# Computed formation energy and density of crystals that contain sulfur

For 10 crystals that contain sulfur, the table gives the formation energy and density. The values come from calculations with rev-vdW-DF2, carried out in CP2K.

```
crystal    structure  formation energy (eV/atom)  density (g/cm³)
Hg7Se5S2         R3m                      -0.160            7.474
GaAuS2         I-42d                      -0.433            6.357
Cd2SeS          R-3m                      -0.592            6.264
ZrPt2SnS8         P2                      -0.775            5.569
ReMoS4          Pmmn                      -0.800            6.453
W2SeS3          P3m1                      -0.889            8.003
ZrPtSe2S2       P2/m                      -0.954            6.332
HfPtSe2S2       P2/m                      -0.975            7.489
HfPdS4          P2/m                      -1.023            5.652
HfS3          P2_1/m                      -1.458            5.674
```

Sorting the crystals by formation energy leaves their densities without a recognizable pattern. For the 5 crystals that contain selenium, the mean density is 7.112 g/cm³. It is 5.941 g/cm³ for all other crystals. At 8.003 g/cm³, the density of W2SeS3 is the highest in the table. At the other end stands ZrPt2SnS8, with 5.569 g/cm³. Such calculations cannot establish that all of these crystals can be made. Some of them have only been described on paper.